This table gathers the bulk modulus, mean nearest-neighbour distance, shear modulus and density of 12 crystals of four elements, all computed at the PET-OMat-S+D3(BJ) level with UPET 0.3.1.

| crystal | bulk modulus (GPa) | mean nearest-neighbour distance (Å) | shear modulus (GPa) | density (g/cm³) |
|---|---|---|---|---|
| AlGa3Te2Se2 (P3m1) | 28.01 | 2.521 | 17.06 | 4.964 |
| ZrWMoO8 (P3m1) | 33.75 | 1.806 | 11.71 | 4.455 |
| TiSn2Se3S3 (P3m1) | 40.11 | 2.580 | 20.61 | 5.016 |
| W2Mo2Te3S5 (Cm) | 46.84 | 2.478 | 26.27 | 7.304 |
| Ga2In3Sb2As3 (R3m) | 50.54 | 2.584 | 24.14 | 5.504 |
| In4SbAs2P (Aem2) | 51.46 | 2.633 | 24.36 | 5.395 |
| Mg2Ge2SbAs3 (C2) | 52.08 | 2.507 | 22.54 | 4.305 |
| Mg3Zn3TeSe5 (P31m) | 52.70 | 2.498 | 18.44 | 4.344 |
| Zn3CdSe2S2 (P3m1) | 63.25 | 2.411 | 24.84 | 4.918 |
| Mg2SiSnN4 (Ama2) | 145.61 | 1.868 | 74.89 | 4.266 |
| Y2ScInN4 (C2/m) | 168.27 | 2.326 | 106.10 | 6.203 |
| Sc2Ga3InN6 (P3m1) | 200.20 | 2.184 | 118.48 | 6.473 |

Read row by row, the table suggests that the shear modulus mostly follows the bulk modulus upward. One departure from the rule concerns Mg3Zn3TeSe5 and W2Mo2Te3S5. Although Mg3Zn3TeSe5 has the higher bulk modulus (52.70 GPa, compared with 46.84 GPa), its shear modulus of 18.44 GPa is lower than the 26.27 GPa of W2Mo2Te3S5. The highest shear modulus in the table belongs to Sc2Ga3InN6 (118.48 GPa), the lowest to ZrWMoO8 (11.71 GPa).